## Crystals that contain antimony: shear modulus, elastic constant C33 and maximum zone-centre phonon frequency without LO shift

The table lists shear modulus, elastic constant C33 and maximum zone-centre phonon frequency without LO shift for 10 crystals that contain antimony, calculated at the MACE-MPA-0 level with MACE.

```
crystal           shear modulus (GPa)  C33 (GPa)  max. phonon at Γ, no LO shift (cm⁻¹)
AlIn3Sb3N (P3m1)                    5       79.5                                489.28
In5Au2Sb7 (R3m)                     9       64.4                                175.37
MgZnPb2Sb4 (I-4)                    9       51.8                                263.48
Ga2In2Sb3P (R3m)                   21       86.6                                296.13
Ga5Sb4As (I-4)                     26       69.9                                221.20
InB4Sb4P (I-4)                     32      126.2                                431.31
SrZrNi2Sb2 (R3m)                   36       62.1                                222.79
TaWSb2 (P-6m2)                     54      215.4                                193.44
Co6PbSb (P4/mmm)                   55      205.5                                199.57
Pt4SbAs7 (R3)                      63      198.0                                260.44
```

The shear modulus ranges from 5 GPa for AlIn3Sb3N to 63 GPa for Pt4SbAs7. Where the shear modulus is higher, the elastic constant C33 is usually higher too. One departure: SrZrNi2Sb2 exceeds AlIn3Sb3N in shear modulus (36 GPa against 5 GPa), while its elastic constant C33 of 62.1 GPa is lower than the 79.5 GPa of AlIn3Sb3N. The 4 crystals that contain indium have a mean shear modulus of 17 GPa, against 40 GPa for the rest.